Calculated electron affinity, minimum direct gap and ionisation energy of films with (11-20) faces

This table covers 14 films with (11-20) faces. Their electron affinity, minimum direct gap and ionisation energy were obtained from calculations with PBE in CP2K 2026.2. The calculations start from structures that had already been relaxed with LDA.

```
crystal          crystal structure                    film  electron affinity (eV)  minimum direct gap (eV)  ionisation energy (eV)
CaHfO2F2(11-20)                R3m                   7.3 Å                   1.142                      4.9                     6.0
NaCNO(11-20)                   R3m                   3.5 Å                   1.569                      5.1                     6.6
LiGaO2(11-20)                 R-3m                   8.7 Å                   3.163                      2.8                     5.9
CaZn2Sb2(11-20)              P-3m1                   8.7 Å                   3.228                      0.8                     3.9
Cd5Te4S(11-20)                 R3m                   6.7 Å                   3.298                      1.7                     5.0
Mg2SeS(11-20)                  R3m                   6.1 Å                   3.317                      2.8                     6.1
CdHgTeS(11-20)                P3m1                   4.3 Å                   3.493                      1.9                     5.4
Pb2TeSe(11-20)                R-3m                   8.8 Å                   3.724                      0.9                     4.6
ZnCdTeSe(11-20)                R3m                  10.5 Å                   3.848                      1.3                     5.2
GaAlP2(11-20)                 P3m1                   7.6 Å                   3.966                      1.9                     5.8
Na2YTlF8(11-20)                  –  8 Å, Tl at the surface                   4.126                      3.7                     7.7
MgGeO3(11-20)                  R-3                   7.4 Å                   4.194                      2.8                     7.0
InAgAsI(11-20)                 R3m                   6.5 Å                   4.251                      1.0                     5.2
InN(11-20)                wurtzite                   7.0 Å                   4.716                      0.7                     5.3
```

A higher ionisation energy tends to go with a larger minimum direct gap, although not in every case. Take MgGeO3(11-20) and CaHfO2F2(11-20). The ionisation energy of MgGeO3(11-20) is higher, 7.0 eV against 6.0 eV, but its minimum direct gap, 2.8 eV, is smaller than that of CaHfO2F2(11-20), 4.9 eV. A close match in ionisation energy between CaHfO2F2(11-20) (6.0 eV) and LiGaO2(11-20) (5.9 eV) does not extend to the minimum direct gap, which is 4.9 eV and 2.8 eV respectively. Averaged over the 4 crystals that contain oxygen, the minimum direct gap is 3.9 eV, compared with 1.7 eV for the remaining entries.